**Crystals that contain copper: transverse speed of sound, longitudinal speed of sound and shear modulus**

For 12 crystals that contain copper, the transverse speed of sound, longitudinal speed of sound and shear modulus were calculated with r2SCAN+rVV10, using the unnamed plane-wave code, and the results are collected in the following table.

| crystal | structure | transverse speed of sound (km/s) | longitudinal speed of sound (km/s) | shear modulus (GPa) |
|---|---|---|---|---|
| TaCu3Te4 | P-43m | 1.87 | 3.17 | 25.00 |
| TaCu3Se4 | P-43m | 2.00 | 3.43 | 25.91 |
| In2CuAgSe4 | I-4 | 1.72 | 3.78 | 17.05 |
| Cu3AgO2 | R-3m | 1.17 | 3.95 | 9.02 |
| TaCu3S4 | P-43m | 2.34 | 4.03 | 28.16 |
| InCuSe2 | I-42d | 1.99 | 4.06 | 22.86 |
| GaInCu2Se4 | I-42m | 2.17 | 4.29 | 26.86 |
| GaCuSe2 | P-4m2 | 2.36 | 4.53 | 31.45 |
| Sr2CuTeO6 | I4/m | 3.05 | 5.90 | 57.54 |
| AlInCu2O4 | P-3m1 | 2.97 | 6.24 | 52.21 |
| AlGaCu2O4 | P-3m1 | 3.63 | 7.04 | 76.55 |
| ScAlCu2O4 | P-3m1 | 3.52 | 7.13 | 60.22 |

Of the crystals listed, AlGaCu2O4 has the highest transverse speed of sound, 3.63 km/s, and Cu3AgO2 the lowest, 1.17 km/s. As the transverse speed of sound increases, the shear modulus mostly increases too. Not every pair follows this pattern. For InCuSe2 the transverse speed of sound is 1.99 km/s and for TaCu3Te4 it is 1.87 km/s, so InCuSe2 has the higher transverse speed of sound, yet the shear modulus of InCuSe2, 22.86 GPa, is lower than the 25.00 GPa of TaCu3Te4. The transverse speed of sound decreases at every step of the series TaCu3S4 2.34 km/s, TaCu3Se4 2.00 km/s, TaCu3Te4 1.87 km/s, in which one element is replaced by the next one down its group.

It should be kept in mind that such calculations do not establish whether every one of these crystals can be made. Some are known only on paper.